A comparison of lattice parameter a and lattice parameter b for crystals of space group Pmn2_1 that contain boron

The 8 crystals of space group Pmn2_1 that contain boron in the table below are compared by their lattice parameter a and lattice parameter b, which were computed with Quantum ESPRESSO 7.5 at the PBEsol level.

```
crystal  a (Å)   b (Å)
AlBN2    2.822  5.0444
B2PN     2.864  5.0636
B2AsN    2.970  5.2390
FeCoB2   2.984  5.2181
MnCoB2   3.010  5.2204
FeNiB2   3.069  5.0943
Co2W2BP  3.392  5.8214
AlBP2    3.450  6.3260
```

The lattice parameter b and the lattice parameter a appear to be linked, since a larger lattice parameter b generally comes with a larger lattice parameter a in this set. When B2AsN and FeNiB2 are compared, the tendency is reversed: B2AsN has the larger lattice parameter b, 5.2390 Å against 5.0943 Å, yet its lattice parameter a is smaller, 2.970 Å against 3.069 Å.